The band gaps given here for 11 crystals of space group C2 that contain arsenic came from PBEsol calculations run in Quantum ESPRESSO. The mean atomic mass in the table was not a result of the calculations but followed from the formula.

```
crystal	band gap (eV)	mean atomic mass (u)
SbAsTe2Se	0.000	106.17
AlIn4Sb2As3	0.000	95.45
Ga2In4SbAs5	0.000	91.26
Ga3SbAs2	0.150	80.13
Ga3In2As3N2	0.000	69.16
AlGaIn2As2P2	0.772	67.27
Ga3In2As2N3	0.000	63.07
Al4GaSb2AsP2	0.696	55.80
Al8Ga2SbAs5P4	1.095	48.78
B5As2P3	1.075	29.68
LiAlAs2O7	3.313	26.89
```

The 5 crystals that contain aluminium had a mean band gap of 1.175 eV, the others one of 0.204 eV. A larger band gap tended to go with a lower mean atomic mass in this table. An example that did not follow was Ga3SbAs2 against Ga3In2As2N3. The band gap was 0.150 eV for Ga3SbAs2 and 0.000 eV for Ga3In2As2N3, yet the mean atomic mass of Ga3SbAs2 (80.13 u) was higher than that of Ga3In2As2N3 (63.07 u).

The band gaps here were computed with PBEsol, which usually gives smaller values than measurement.